We calculated distance to the site's neighbours and substitution energy for 14 point defects in crystals that contain niobium with r2SCAN, running VASP. The values follow.

| crystal | crystal structure | defect | mean distance to neighbours (Å) | substitution energy (eV) |
|---|---|---|---|---|
| Nb2AlC | P6_3/mmc | Zn-doped, cell of 32 atoms | 2.984 | 0.7 |
| TaNbRu6 | P4/mmm | Pd-doped, cell of 32 atoms | 2.763 | −0.4 |
| TaNbAl12Mo2 | Pmmm | V-doped, cell of 32 atoms | 2.760 | −0.3 |
| NbAlRu2 | Heusler | Zn-doped, cell of 32 atoms | 2.687 | 1.5 |
| NbSiAs | P4/nmm | In-doped, cell of 24 atoms | 2.672 | 2.0 |
| NbCrN | P4/nmm | Sb-doped, cell of 24 atoms | 2.372 | 5.8 |
| TaNbVN3 | P3m1 | Sb-doped, cell of 24 atoms | 2.345 | 6.1 |
| Nb2PC | P6_3/mmc | O-doped, cell of 32 atoms | 2.323 | −1.1 |
| Nb2VCN2 | P-6m2 | Sb-doped, cell of 24 atoms | 2.281 | 6.2 |
| TaNbC2 | R-3m | B-doped, cell of 28 atoms | 2.248 | 0.1 |
| TaNb5C6 | R32 | O-doped, cell of 24 atoms | 2.202 | −2.3 |
| Nb2InC | P6_3/mmc | N-doped, cell of 32 atoms | 2.184 | −0.7 |
| Ta2NbN3 | P-6 | Mo-doped, cell of 36 atoms | 2.167 | 2.4 |
| YNbO4 | P2/c | Mo-doped, cell of 24 atoms | 1.893 | 3.3 |

At the ends of the distance to the site's neighbours range stand Mo-doped YNbO4, with 1.893 Å, and Zn-doped Nb2AlC, with 2.984 Å. Knowing the substitution energy of a crystal here says little about its distance to the site's neighbours. The 3 crystals that contain aluminium have a mean distance to the site's neighbours of 2.810 Å, the others one of 2.314 Å. Defect energies are for neutral defects, with atoms exchanged with the pure elements.